**Calculated Poisson's ratio and elastic constant C12 for crystals that contain tungsten**

The table covers 8 crystals that contain tungsten. Its columns give the Poisson's ratio and elastic constant C12, computed with MACE-MPA-0 in MACE.

```
crystal,structure,Poisson's ratio,C12 (GPa)
WTeO6,P4mm,0.24,197.1
WSiC2,R3m,0.29,85.3
VCr2WN4,P3m1,0.31,192.7
TiWSiC,R3m,0.32,147.5
V2FeW,Heusler,0.36,205.8
RhIrW6,Pm-3,0.36,249.4
TiIrRuW,P4mm,0.38,199.4
CoPtW6,P4/mmm,0.39,234.3
```

- The highest Poisson's ratio belongs to CoPtW6, with 0.39. The lowest Poisson's ratio belongs to WTeO6, with 0.24.
- Crystals with a higher Poisson's ratio tend to have a higher elastic constant C12 as well. The rule is not strict.
- TiWSiC and WTeO6 break the pattern. With 0.32 against 0.24, TiWSiC has the higher Poisson's ratio. Its elastic constant C12 of 147.5 GPa is lower than the 197.1 GPa of WTeO6.